I calculated the lattice parameter a and band gap for 7 crystals of space group P3m1 that contain phosphorus with WC, using GPAW 26.7.0, and put the results in the table below.

| crystal | a (Å) | band gap (eV) |
|---|---|---|
| In3As2P | 4.249 | 0.0 |
| OsPbAsP | 3.667 | 0.0 |
| Ga3As2P | 3.973 | 0.7 |
| Ga6AsP5 | 3.888 | 0.9 |
| Mg3AsP | 4.202 | 1.0 |
| Al2GaAs2P | 3.969 | 1.2 |
| Al3As2P | 3.968 | 1.3 |

There's no clear trend linking the lattice parameter a to the band gap among these crystals. At the top end for lattice parameter a is In3As2P with 4.249 Å. At the bottom is OsPbAsP with 3.667 Å.